# Crystals that contain platinum: maximum atomic spin moments

This file covers 10 crystals that contain platinum. Their maximum atomic spin moments are results of calculations with PBE in CP2K, not measured values. All calculations start from structures previously relaxed with PBEsol. Mean atomic masses are derived from the formulas and do not depend on the calculations.

| crystal | max. spin moment of an atom (μB) | mean atomic mass (u) |
|---|---|---|
| MnPtSb (half-Heusler) | 4.253 | 124 |
| MnFePt6 (P4/mmm) | 4.069 | 160 |
| Mn2Cu4PtSnS8 (Amm2) | 4.000 | 58 |
| Mn2Ni4PdPt (Pmmm) | 3.776 | 81 |
| MnNi6Pt (P4/mmm) | 3.527 | 75 |
| Fe2PtRu (P4/mmm) | 2.768 | 102 |
| Fe6Co4NiPt (C2/m) | 2.717 | 69 |
| Fe3PtB2 (Fmm2) | 2.297 | 64 |
| CoCu5AgPt (Pmm2) | 0.022 | 85 |
| Nb5VPt2 (P-4m2) | 0.000 | 113 |

The values of the maximum atomic spin moment and of the mean atomic mass appear unrelated across these crystals.